## Computed maximum atomic spin moment and density of states near the Fermi level for a set of crystals that contain iron

Calculated values of maximum atomic spin moment and density of states near the Fermi level are reported here for 7 crystals that contain iron. They were obtained with SIESTA at the vdW-DF2 level. Structural relaxation had been carried out with PBEsol before the present calculations. The mean atomic mass is fixed by the chemical formula and is therefore not a result of the calculations.

| crystal | structure | max. spin moment of an atom (μB) | mean atomic mass (u) | DOS within 0.2 eV of the Fermi level (states/eV per atom) |
|---|---|---|---|---|
| ZnFeCo2Ni4 | Pmm2 | 2.65 | 59 | 0.808 |
| FeCo2Ni4Cu | Pmm2 | 2.62 | 59 | 0.847 |
| FeCo2Ni4Ag | Pmm2 | 2.63 | 65 | 0.881 |
| MnFe2Co5Pt2 | P4mm | 2.75 | 85 | 0.904 |
| FeCo2Ni4Au | Pmm2 | 2.65 | 76 | 0.950 |
| FeCo2 | R3m | 2.69 | 58 | 0.981 |
| MnFeNiPt | Pmmm | 2.85 | 91 | 1.184 |

As a rule, though not in every case, the density of states near the Fermi level is higher for crystals whose maximum atomic spin moment is larger. ZnFeCo2Ni4 and FeCo2Ni4Ag provide a counterexample. The maximum atomic spin moment of ZnFeCo2Ni4 is larger (2.65 μB against 2.63 μB), but the density of states near the Fermi level of ZnFeCo2Ni4 is lower (0.808 states/eV per atom against 0.881 states/eV per atom). Across the table, the density of states near the Fermi level is highest for MnFeNiPt (1.184 states/eV per atom) and lowest for ZnFeCo2Ni4 (0.808 states/eV per atom).